Calculated volume per atom and band gap for crystals of space group Cmmm that contain germanium

The volume per atom and band gap of 11 crystals of space group Cmmm that contain germanium, calculated at the r2SCAN level with VASP, are listed in the table.

```
crystal,volume per atom (Å³),band gap (eV)
Si3GeO8,8.2,4.8
Hf2GeSnO8,11.6,2.6
ZrTi2GeO8,10.8,2.3
GeSn3O8,11.4,1.7
SiGe2PbO8,10.1,1.2
ZrGe3O8,9.9,0.5
MoSiGe,14.2,0.0
HfGe3Sn2S9,25.2,0.0
TaGe,19.3,0.0
TiNbGe2,16.4,0.0
GeSnSe4,25.8,0.0
```

Crystals with a larger band gap tend to show a smaller volume per atom. One counterexample is found in Hf2GeSnO8, whose band gap is larger than that of ZrGe3O8 (2.6 eV against 0.5 eV) while its volume per atom is larger (11.6 Å³ against 9.9 Å³). The 6 crystals that contain oxygen show a mean band gap of 2.2 eV, compared with 0.0 eV for the remaining ones.